# Computed defect formation energy, outward shift of the neighbours and maximum shift of a host atom of point defects in crystals that contain cadmium

The following table covers 8 point defects in crystals that contain cadmium. It shows their calculated defect formation energy, outward shift of the neighbours and maximum shift of a host atom, obtained with PET-OMat-S in UPET 0.3.1.

```
crystal     crystal structure                                                      defect  defect formation energy (eV)  mean outward shift of neighbours (Å)  max. shift of a host atom (Å)
ZnCd2TeSeS               Pmm2           Zn-on-Cd antisite (site 1 of 4), cell of 24 atoms                         −0.10                                 −0.16                           0.16
Zn3CdAs8                 C222  As vacancy (next to 2 As, 1 Cd and 1 Zn), cell of 23 atoms                          0.77                                 −0.10                           0.75
Cd2AgCCl                 P4mm                                Cl vacancy, cell of 29 atoms                          1.66                                 −0.05                           0.54
CdPd5Se                P4/mmm                         Se-on-Cd antisite, cell of 28 atoms                          1.25                                 −0.01                           0.06
CdSnTeSe                  R3m                                Te vacancy, cell of 27 atoms                          1.35                                  0.10                           0.52
Cd2AsPSe6                   –    Se-on-Cd antisite (site 2 of 2), sheet, cell of 30 atoms                          2.31                                  0.14                           0.46
AlCd2AgTe4               Pmm2                         Te-on-Cd antisite, cell of 32 atoms                          1.80                                  0.20                           0.41
ZnCdCu2F8                Cccm                  Cu vacancy (site 2 of 2), cell of 23 atoms                          3.93                                  0.27                           0.30
```

On the whole, a larger outward shift of the neighbours goes with a higher defect formation energy in this table. A few crystals may not follow this. The Se-on-Cd antisite in CdPd5Se and the Cl vacancy in Cd2AgCCl go against this tendency. The Se-on-Cd antisite in CdPd5Se has the larger outward shift of the neighbours of the two (−0.01 Å and −0.05 Å), but its defect formation energy of 1.25 eV is lower than that of the Cl vacancy in Cd2AgCCl, which is 1.66 eV. The defect formation energy is highest for the Cu vacancy in ZnCdCu2F8 (3.93 eV) and lowest for the Zn-on-Cd antisite in ZnCd2TeSeS (−0.10 eV). We treat the defects as neutral. Each energy assumes that atoms are exchanged with the pure elements.